## Density and mean nearest-neighbour distance of crystals that contain tantalum

Calculations with CHGNet 0.3.0 in the chgnet package give the density and mean nearest-neighbour distance of the 20 crystals that contain tantalum listed here. The mean atomic mass requires no calculation beyond the formula, so it is not a computed result. Whether every one of these crystals can actually be made is not something these calculations reveal. Some are known only on paper.

| crystal | structure | density (g/cm³) | mean atomic mass (u) | mean nearest-neighbour distance (Å) |
|---|---|---|---|---|
| TaBe12 | I4/mmm | 4.3 | 22 | 2.1522 |
| TaNb2VO10 | Pm | 4.9 | 41 | 1.8460 |
| TaAlO4 | I4_1md | 7.1 | 45 | 1.9210 |
| ScTaO4 | P2_1 | 7.1 | 48 | 2.0273 |
| TaNb3O8 | C2/m | 6.7 | 49 | 2.0341 |
| NaTaO3 | cubic perovskite | 6.6 | 50 | 2.1562 |
| Y3TaO7 | C222_1 | 6.1 | 51 | 2.1142 |
| Ta2NbVO8 | Cmm2 | 7.2 | 53 | 2.0040 |
| TaNbO4 | P-42_1m | 7.7 | 56 | 2.0231 |
| Ta3NbO10 | Amm2 | 5.2 | 57 | 1.8827 |
| TaO2F | P4/mmm | 6.2 | 58 | 1.9728 |
| TaAgO3 | P4/mbm | 8.9 | 67 | 2.1212 |
| TaNO | P2_1/c | 10.7 | 70 | 2.0330 |
| Ti2Ta3WN6 | P3 | 11.3 | 76 | 2.0565 |
| Ba2TaBiO6 | C2/m | 7.8 | 76 | 2.1956 |
| TaVCo4 | F-43m | 10.7 | 78 | 2.4673 |
| Ta4NbN5 | Amm2 | 13.4 | 89 | 2.2337 |
| TaB | rock salt | 13.1 | 96 | 2.2988 |
| TaCo2 | cubic Laves | 13.0 | 100 | 2.5175 |
| Ta3Mo | P4/mmm | 15.1 | 160 | 2.8391 |

The largest mean nearest-neighbour distance in the table belongs to Ta3Mo (2.8391 Å), the smallest to TaNb2VO10 (1.8460 Å). The mean nearest-neighbour distance generally follows the mean atomic mass. A higher mean atomic mass usually comes with a larger mean nearest-neighbour distance, though not in every case. The trend does not hold everywhere. Compared with TaBe12, Ta3NbO10 has a higher mean atomic mass (57 u against 22 u), but its mean nearest-neighbour distance is smaller (1.8827 Å against 2.1522 Å).